# Calculated minimum direct gaps, crystals that contain silicon

This table holds minimum direct gaps of 13 crystals that contain silicon. None of it is measured. I calculated everything with LDA in VASP 6.6.1. Structural relaxation was done separately, with PBEsol. The mean atomic mass is not a calculated result. It follows from the formula.

| crystal | structure | mean atomic mass (u) | minimum direct gap (eV) |
|---|---|---|---|
| SiO2 | C222_1 | 20.03 | 5.4 |
| SiGe3O8 | C2/m | 31.16 | 2.3 |
| Si3Ge4Sn | Pmm2 | 61.69 | 0.3 |
| Si4Ge5Sn | Imm2 | 59.42 | 0.2 |
| ZrSiO4 | C2/m | 30.55 | 4.3 |
| Si5GeN8 | I-4 | 23.22 | 3.7 |
| TiCd2SiO6 | Fm-3m | 39.68 | 0.4 |
| Si3GeAs4SeO | P1 | 55.15 | 0.6 |
| Si3Ge2 | Cm | 45.90 | 0.8 |
| SiGe | R-3m | 50.36 | 0.4 |
| SiSnC2 | R3m | 42.70 | 2.2 |
| Si3GeO8 | Immm | 23.74 | 3.8 |
| TiSi2GeN4O2 | P1 | 26.47 | 2.6 |

Of all entries, SiO2 has the largest minimum direct gap (5.4 eV) and Si4Ge5Sn the smallest (0.2 eV). A larger minimum direct gap tends to go with a lower mean atomic mass, though not in every case. One exception: ZrSiO4 has a larger minimum direct gap than Si5GeN8, 4.3 eV against 3.7 eV, but its mean atomic mass is higher, 30.55 u against 23.22 u.

I cannot tell from these calculations whether every crystal here can be made. Some of them exist only on paper.